**Crystals of space group I-42m, with calculated transverse speed of sound, elastic constant C13 and volume per atom**

The data cover 15 crystals of space group I-42m. Their transverse speed of sound, elastic constant C13 and volume per atom were computed in VASP at the PBEsol level.

| crystal | transverse speed of sound (km/s) | C13 (GPa) | volume per atom (Å³) |
|---|---|---|---|
| K2HgSnTe4 | 1.3 | 9.19 | 33.13 |
| CaCu2SnSe4 | 1.4 | 49.22 | 25.27 |
| Ag2HgSiTe4 | 1.5 | 43.26 | 30.60 |
| AlAgHg2Te4 | 1.5 | 39.41 | 32.18 |
| Mg2AlCuTe4 | 1.9 | 38.14 | 30.01 |
| Mg2AlAgSe4 | 2.0 | 47.07 | 25.10 |
| K3TaO8 | 2.0 | 15.79 | 14.99 |
| In4SbAs3 | 2.1 | 41.18 | 29.78 |
| Zn2GaCuS4 | 2.9 | 68.40 | 18.76 |
| ZnGa2SiAs4 | 2.9 | 52.60 | 22.02 |
| Be2InCuS4 | 3.2 | 70.11 | 17.27 |
| Al4As3P | 3.5 | 57.37 | 22.28 |
| Be2GaCuS4 | 3.7 | 71.87 | 16.15 |
| Al4CSN2 | 5.5 | 118.77 | 12.62 |
| BeAl2SiN4 | 6.5 | 157.92 | 9.43 |

As a rule, a larger volume per atom comes with a lower transverse speed of sound. The trend is clear but not strict. Al4As3P and K3TaO8 go against this tendency. Al4As3P has the larger volume per atom of the two (22.28 Å³ against 14.99 Å³). Yet its transverse speed of sound is higher (3.5 km/s against 2.0 km/s). The volume per atom ranges from 9.43 Å³ for BeAl2SiN4 to 33.13 Å³ for K2HgSnTe4. Calculations of this kind do not show whether all of these crystals can be made. Some of them exist only on paper.